### Computed volume per atom and density of crystals that contain antimony

For 10 crystals that contain antimony I calculated the volume per atom and density with SevenNet-0, running the calculations in SevenNet. The results are in the table that follows. Unlike the other columns, the mean atomic mass follows from the formula alone.

| crystal | structure | volume per atom (Å³) | mean atomic mass (u) | density (g/cm³) |
|---|---|---|---|---|
| GeSb2Te4 | I-4m2 | 32.5 | 118.1 | 6.0 |
| SnSb | rock salt | 29.8 | 120.2 | 6.7 |
| Ga2In3Sb2As3 | R3m | 29.8 | 95.2 | 5.3 |
| NaCdSb | Pnma | 28.1 | 85.7 | 5.1 |
| HgSbSe2 | R-3m | 25.9 | 120.1 | 7.7 |
| NbSbS4 | Cmmm | 23.9 | 57.2 | 4.0 |
| Zr10SiSb6As | P-31m | 21.4 | 97.0 | 7.5 |
| LaLu2SbO6 | R32 | 14.7 | 70.7 | 8.0 |
| CaSb2O6 | P-31m | 13.9 | 42.2 | 5.0 |
| BiSbO4 | P-4m2 | 13.3 | 65.8 | 8.2 |

Of all the crystals here, GeSb2Te4 has the largest volume per atom (32.5 Å³), while BiSbO4 has the smallest (13.3 Å³). Crystals with a higher mean atomic mass mostly have a larger volume per atom as well.

Compare HgSbSe2 with Ga2In3Sb2As3. Although HgSbSe2 has the higher mean atomic mass, 120.1 u against 95.2 u, its volume per atom of 25.9 Å³ is smaller than that of Ga2In3Sb2As3, 29.8 Å³. The same kind of exception occurs with Zr10SiSb6As and NaCdSb. Although Zr10SiSb6As has a higher mean atomic mass (97.0 u, versus 85.7 u for NaCdSb), its volume per atom is smaller, namely 21.4 Å³ versus 28.1 Å³. A similar mean atomic mass does not guarantee a similar volume per atom. Ga2In3Sb2As3 has 95.2 u and Zr10SiSb6As has 97.0 u, but their volumes per atom are 29.8 Å³ and 21.4 Å³.